We calculated formation energy and minimum direct gap for 20 crystals of space group I-4m2 with r2SCAN, using GPAW. The table gives the results. Mean atomic masses follow from the chemical formulas and are not results of the calculations.

| crystal | formation energy (eV/atom) | mean atomic mass (u) | minimum direct gap (eV) |
|---|---|---|---|
| SiGe5 | 0.01 | 65.21 | 0.744 |
| YScIn2N4 | −0.96 | 52.44 | 1.728 |
| ZrBN2Cl | −1.36 | 33.10 | 3.203 |
| Ga2CuAsS2 | −0.60 | 57.01 | 0.366 |
| Y2H2C | −0.34 | 38.37 | 1.513 |
| KGaF4 | −2.84 | 30.80 | 6.156 |
| Si2Sn | 0.14 | 58.29 | 0.469 |
| Al2AgAsSe2 | −0.68 | 65.78 | 1.406 |
| ScTaO4 | −3.45 | 48.32 | 3.522 |
| Y2GeTe4 | −1.13 | 108.69 | 0.805 |
| CaZn2O3 | −2.02 | 36.47 | 1.955 |
| ZrHfS4 | −1.73 | 66.33 | 1.272 |
| AlGa2As2P | −0.52 | 57.87 | 1.810 |
| Hf2SiSnO8 | −2.96 | 52.65 | 4.235 |
| TiBN2Cl | −1.00 | 24.43 | 1.636 |
| KInF4 | −2.74 | 38.32 | 4.871 |
| Sc2AlInN4 | −1.28 | 35.97 | 2.032 |
| GeSnO4 | −1.72 | 42.56 | 2.593 |
| LuNbSiGeO8 | −2.82 | 41.38 | 3.478 |
| Al2InAsP2 | −0.58 | 50.94 | 2.139 |

Crystals with a larger minimum direct gap mostly have a lower formation energy. Against this tendency, Al2InAsP2 has a larger minimum direct gap than ZrHfS4 (2.139 eV against 1.272 eV) and still a higher formation energy (−0.58 eV/atom against −1.73 eV/atom). The tendency also fails for AlGa2As2P and Y2GeTe4. With minimum direct gap values of 1.810 eV and 0.805 eV, AlGa2As2P has the larger minimum direct gap, yet its formation energy, −0.52 eV/atom, is higher than that of Y2GeTe4, −1.13 eV/atom. The 5 crystals that contain oxygen have a mean formation energy of −2.59 eV/atom, the others one of −1.04 eV/atom.